**Calculated gap between filled and empty levels and substitution energy of point defects in crystals that contain hydrogen**

We calculated gap between filled and empty levels and substitution energy for 6 point defects in crystals that contain hydrogen with PBE. The unnamed code was used for all runs. The results are listed below.

| crystal | crystal structure | defect | gap between filled and empty levels (eV) | substitution energy (eV) |
|---|---|---|---|---|
| CsPH2O4 | P2_1/m | Si-doped, cell of 32 atoms | 0.00 | 0.738 |
| Ba3SrH6Se12N2 | P-6 | P-doped, cell of 24 atoms | 0.29 | 0.630 |
| SrHBr | P4/nmm | S-doped, cell of 48 atoms | 0.54 | 2.328 |
| InHO2 | Pmn2_1 | P-doped, cell of 32 atoms | 0.60 | 5.470 |
| RbNaH2O2 | Pm | N-doped, +1% biaxial strain in the (001) plane, cell of 36 atoms | 0.91 | 4.819 |
| Al2P3H3O9 | P6_3/m | Cl-doped, cell of 34 atoms | 1.11 | 4.520 |

In most cases, the crystal with the larger gap between filled and empty levels also has the higher substitution energy. Compare Cl-doped Al2P3H3O9 with P-doped InHO2. The gap between filled and empty levels is 1.11 eV for Cl-doped Al2P3H3O9 and 0.60 eV for P-doped InHO2. The substitution energy is 4.520 eV for Cl-doped Al2P3H3O9 and 5.470 eV for P-doped InHO2, so Cl-doped Al2P3H3O9 has the lower substitution energy despite its larger gap between filled and empty levels. Cl-doped Al2P3H3O9 has the largest gap between filled and empty levels in the table, at 1.11 eV. Si-doped CsPH2O4 has the smallest, at 0.00 eV.

Defect energies are given for neutral defects. Atoms are exchanged with the pure elements.